For 11 crystals of space group P4/mmm, the degrees of spin polarisation near the Fermi level given here were computed with PBE, using Quantum ESPRESSO. All structures were first relaxed with PBEsol, and the properties were then calculated on those geometries. Mean atomic masses are listed for reference. They follow from the formulas rather than from the calculations.

```
crystal    degree of spin polarisation (%)  mean atomic mass (u)
CsTiICl2                             100.0                    76
La2AlRuO6                             19.7                    50
FePd6Pt                               23.4                   111
FeNi6Pt                               65.0                    75
MnFePt6                                2.7                   160
NiPt                                  48.1                   127
La2CoSiO6                             72.8                    46
Al2CoAg                                7.9                    55
Li2HfVO4                              48.5                    38
ScRuBi2O6                             37.0                    66
Fe3Co                                 10.3                    57
```

No consistent pattern links the degree of spin polarisation near the Fermi level to the mean atomic mass among these crystals.